Calculated values of maximum gap near the Fermi level and substitution energy for 11 point defects in crystals that contain sulfur are collected in the table. The calculations used PBE in SIESTA 5.4.2.

| crystal | crystal structure | defect | max. gap near the Fermi level (eV) | substitution energy (eV) |
|---|---|---|---|---|
| CdZnS2 | P-4m2 | Au-doped, −1.5% biaxial strain in the (001) plane, cell of 32 atoms | 1.15 | 2.44 |
| Cd3Se2S | R3 | P-doped, cell of 24 atoms | 0.71 | 2.25 |
| Pb4SeS3 | R-3m | P-doped, cell of 32 atoms | 0.30 | 1.98 |
| SrLi4S2Br2 | P4/mmm | Ag-doped, cell of 36 atoms | 2.63 | 1.73 |
| HfPtSe2S2 | Imm2 | Ta-doped, cell of 24 atoms | 0.25 | 1.61 |
| Mg2SeS | P3m1 | Br-doped, cell of 32 atoms | 2.64 | 1.48 |
| Zn4SeS3 | Amm2 | Cl-doped, cell of 32 atoms | 1.85 | 1.14 |
| Zn2CdS3 | R3 | Hg-doped, cell of 24 atoms | 1.38 | 1.13 |
| Ca2ZrHfS6 | R3 | Se-doped, cell of 30 atoms | 1.47 | 0.36 |
| ZnCdSeS | P3m1 | Al-doped, cell of 32 atoms | 1.11 | -0.07 |
| VCu3S4 | P-43m | Ti-doped, cell of 32 atoms | 1.04 | -0.42 |

Looking at the maximum gap near the Fermi level alone, the range runs from 0.25 eV for Ta-doped HfPtSe2S2 to 2.64 eV for Br-doped Mg2SeS. Across the table, the maximum gap near the Fermi level and the substitution energy vary without a clear connection.

Neutral defects only: the energies assume that atoms are exchanged with the pure elements.